Using HSE06 in VASP, we computed the band gaps of 8 crystals that contain selenium. The table summarizes what came out. The structures used here were first relaxed with r2SCAN. The tabulated values were then calculated on those fixed structures. Unlike the other columns, the mean atomic mass needs no calculation, since the formula alone determines it.

```
crystal       structure  mean atomic mass (u)  band gap (eV)
ScZn2Se3F         P-6m2                 61.66           1.85
Pb8TeSe6S          P2/m                143.19           0.76
Mg4Hg2TeSe5        P3m1                 85.07           0.58
CdCu2SnTeSe3       Aem2                 90.34           0.49
Ag2HgGeTe3Se       Aem2                118.84           0.24
GeSb2Te2Se2        R-3m                104.18           0.00
Cu3AsSe2S2        P-42m                 60.95           0.00
GaInSe2          I4/mcm                 85.62           0.00
```

Comparing the mean atomic mass column with the band gap column, we find no clear pattern between the two. ScZn2Se3F and Cu3AsSe2S2 have nearly the same mean atomic mass (61.66 u and 60.95 u), but clearly different band gap: 1.85 eV against 0.00 eV.